For this screening we calculated the mean nearest-neighbour distance and density of 6 crystals of space group P4/mmm using PET-OMAD-S as implemented in UPET, and the results are collected in the table. The mean atomic mass in the table is not a calculated result but follows directly from each formula.

```
crystal,mean nearest-neighbour distance (Å),density (g/cm³),mean atomic mass (u)
TaNbW2,2.7794,16.1,160
Zn2CuAg,2.5676,9.2,76
Ba4Sn5PbO15,2.2245,7.6,64
Te,3.1445,6.8,128
Al2AsN,2.3613,4.4,36
TiAl6Mo,2.6723,4.2,38
```

The mean nearest-neighbour distance and the mean atomic mass follow each other fairly well. A larger mean nearest-neighbour distance usually means a higher mean atomic mass. Not every crystal fits, though. Te has a mean nearest-neighbour distance of 3.1445 Å against 2.7794 Å for TaNbW2, but its mean atomic mass, at 128 u, is lower than the 160 u of TaNbW2. At the top of the range, the mean nearest-neighbour distance of Te is largest, at 3.1445 Å. At the bottom sits Ba4Sn5PbO15, with 2.2245 Å.